I ran PBE calculations in VASP for 9 crystals that contain lead. The table gives their density and volume per atom. The mean atomic mass is not a result of the calculations. It follows from the formula. Keep in mind that PBE usually overestimates volumes slightly. That makes the densities slightly too low.

\begin{tabular}{lrrr}
\hline
crystal & density (g/cm³) & volume per atom (Å³) & mean atomic mass (u) \\
\hline
TaPb (P4/nmm) & 12.8 & 25.1 & 194.1 \\
Ti2Re2Pb (I4/mmm) & 11.5 & 19.6 & 135.1 \\
PbO (P-3m1) & 10.3 & 18.0 & 111.6 \\
Pb2C (antifluorite) & 9.8 & 24.0 & 142.1 \\
LiPb2 (P-3m1) & 8.5 & 27.4 & 140.4 \\
PbTiO3 (cubic perovskite) & 8.1 & 12.5 & 60.6 \\
PbS (I4mm) & 7.3 & 27.2 & 119.6 \\
Tb3YPb (P-6m2) & 7.2 & 35.5 & 154.6 \\
PbI3 (P6mm) & 5.6 & 43.4 & 147.0 \\
\hline
\end{tabular}

For volume per atom, PbI3 is at the top with 43.4 Å³. PbTiO3 is at the bottom with 12.5 Å³. Crystals with a higher mean atomic mass mostly have a larger volume per atom as well. It is a tendency, not a strict rule.

Against this, TaPb has a higher mean atomic mass than LiPb2 (194.1 u against 140.4 u). Its volume per atom, 25.1 Å³, is smaller than that of LiPb2, 27.4 Å³. Pb2C and PbS also go against the tendency. With 142.1 u against 119.6 u, Pb2C has the higher mean atomic mass. Its volume per atom of 24.0 Å³ is still smaller than the 27.2 Å³ of PbS.